**Overview of the calculated effective electron mass and formation energy of crystals of space group Pm**

The effective electron mass and formation energy reported here for 16 crystals of space group Pm are calculated values. They were obtained with VASP, using r2SCAN. It should be kept in mind that these calculations give no indication of whether all of the crystals can be prepared. Some of them exist only on paper.

| crystal | electron mass (mₑ) | formation energy (eV/atom) |
|---|---|---|
| Al5Ga3Sb4As4 | 0.1 | -0.352 |
| Zn2TeSe | 0.1 | -0.686 |
| YGaIn2N4 | 0.1 | -0.620 |
| Zn3CdO4 | 0.1 | -1.515 |
| Mg3Zn2CdTe6 | 0.1 | -0.793 |
| Mg3Zn3TeSe3S2 | 0.2 | -1.112 |
| Mg3Zn2CdS6 | 0.2 | -1.269 |
| Al6SbAs2P3 | 0.3 | -0.589 |
| Y2Sc3In3N8 | 0.3 | -1.269 |
| La2In2N3F3 | 0.4 | -1.939 |
| YScInN3 | 0.5 | -1.346 |
| YScAl4N6 | 0.6 | -1.470 |
| LaYH2O4 | 0.6 | -2.852 |
| WGeO5 | 0.7 | -1.892 |
| Ba2SrTi3O9 | 0.7 | -3.467 |
| K4ZnHgCl8 | 0.9 | -1.741 |

Where the effective electron mass is larger, the formation energy is mostly lower. Counter to this tendency, the formation energy of Al6SbAs2P3 (-0.589 eV/atom) is higher than that of Zn3CdO4 (-1.515 eV/atom), even though the effective electron mass of Al6SbAs2P3 is larger (0.3 mₑ vs 0.1 mₑ).

A further exception is found for K4ZnHgCl8 and LaYH2O4: K4ZnHgCl8 has the larger effective electron mass of the two (0.9 mₑ against 0.6 mₑ), yet its formation energy (-1.741 eV/atom) is higher than that of LaYH2O4 (-2.852 eV/atom). The mean formation energy amounts to -2.431 eV/atom for the 4 crystals that contain oxygen and to -1.099 eV/atom for all other crystals in the table. With -0.352 eV/atom, Al5Ga3Sb4As4 has the highest formation energy of all crystals in the table, whereas the formation energy of Ba2SrTi3O9 is lowest, at -3.467 eV/atom.